### Computed volume per atom, Debye temperature and bulk modulus of crystals of space group P-43m that contain carbon

For 8 crystals of space group P-43m that contain carbon, we calculated the volume per atom, Debye temperature and bulk modulus with PBEsol, using Quantum ESPRESSO. The results are given below.

```
crystal,volume per atom (Å³),elastic Debye temperature (K),bulk modulus (GPa)
SiC7,6.800,1725.16,349
Si3C5,9.114,1280.71,251
TiSi3C4,10.966,842.94,206
Si3SnC4,11.554,832.03,197
Ti3SiC4,12.239,518.96,180
Si4GeC3,12.580,767.32,162
SiSn3C4,14.306,549.02,155
Si7C,17.154,677.90,110
```

The highest Debye temperature in the set belongs to SiC7, at 1725.16 K, while Ti3SiC4 has the lowest Debye temperature, at 518.96 K. A higher Debye temperature is, in most cases, accompanied by a higher bulk modulus. Compared with Ti3SiC4, Si7C has a higher Debye temperature (677.90 K against 518.96 K) but a lower bulk modulus (110 GPa against 180 GPa), contrary to the trend.